We ran PBEsol calculations in CP2K 2026.2 on 16 single layers, and the table shows the resulting band gap and in-plane Young's modulus.

| crystal | band gap (eV) | in-plane Young's modulus (N/m) |
|---|---|---|
| C | 0.000 | 344 |
| HfTeSe | 0.000 | 57 |
| Si | 0.000 | 71 |
| NbTeS | 0.000 | 82 |
| ZrTeSe | 0.000 | 51 |
| ReSeS | 0.000 | 132 |
| ZrSe2 | 0.293 | 64 |
| Sb2Se3 | 0.494 | 70 |
| Sb2Te3 | 0.666 | 59 |
| Sb2S3 | 0.683 | 76 |
| PtTe2 | 0.711 | 66 |
| Al6Te3Se2S | 1.337 | 64 |
| SnS2 | 1.467 | 68 |
| GaInSe2 | 1.538 | 57 |
| PtS2 | 1.826 | 87 |
| BN | 4.591 | 273 |

Knowing the in-plane Young's modulus of a crystal here does not tell you much about its band gap, since the two are not related in any obvious way.